Crystals that contain silver: minimum direct gaps

This table holds minimum direct gaps of 13 crystals that contain silver. None of it is measured. I calculated everything with mBJ in VASP. Before computing the values, I relaxed the structures with PBEsol. I took the mean atomic mass from the formula, not from the calculations.

```
crystal    structure  mean atomic mass (u)  minimum direct gap (eV)
ScHf2AgO6      I-42m                    61                     3.68
LaTa2AgO7     P4/mmm                    66                     3.41
NaAgH2O2    P2_12_12                    27                     3.07
Ag3AsO3          R3c                    64                     3.06
NaNb2AgO6         R3                    41                     2.00
TlAgI2        I4/mcm                   142                     1.99
TaNbAg2O6        R-3                    59                     1.69
AlAgPt3O8        R3m                    65                     1.58
V2AgHO6           R3                    31                     1.25
AgSbS2           R-3                    73                     1.06
Cu7AgO4         P2/m                    51                     0.85
Ag4TeO5          P-1                    64                     0.81
CuAgS           Cmcm                    68                     0.62
```

There is no obvious link between the mean atomic mass and the minimum direct gap in these data. I split the table: 10 crystals contain oxygen, with a mean minimum direct gap of 2.14 eV. The rest have a mean of 1.22 eV.

Calculations of this kind do not show whether all of these crystals can be made. Some exist only on paper.